## Comparison of crystals of two elements by elastic constant C11 and maximum zone-centre phonon frequency without LO shift

Below are the elastic constant C11 and maximum zone-centre phonon frequency without LO shift of 11 crystals of two elements, obtained from PBEsol calculations in CP2K.

```
crystal,structure,C11 (GPa),"max. phonon at Γ, no LO shift (cm⁻¹)"
KN3,R-3m,21.2,2116.3
TiB2,P6/mmm,676.3,897.9
YAl2,cubic Laves,179.1,389.3
ScN,rock salt,418.6,307.3
SiPb3,P3m1,44.7,256.1
AlPd,CsCl type,202.3,239.4
TiZn,CsCl type,146.9,235.2
PdPt,P4/mmm,385.4,221.8
NbGe2,I4/mmm,234.2,217.8
PtAs,NiAs type,191.8,196.0
InSb,zinc blende,59.1,172.8
```

No crystal in the table exceeds TiB2 in elastic constant C11, at 676.3 GPa, and none falls below KN3, at 21.2 GPa. Across the table, the maximum zone-centre phonon frequency without LO shift varies without evident dependence on the elastic constant C11.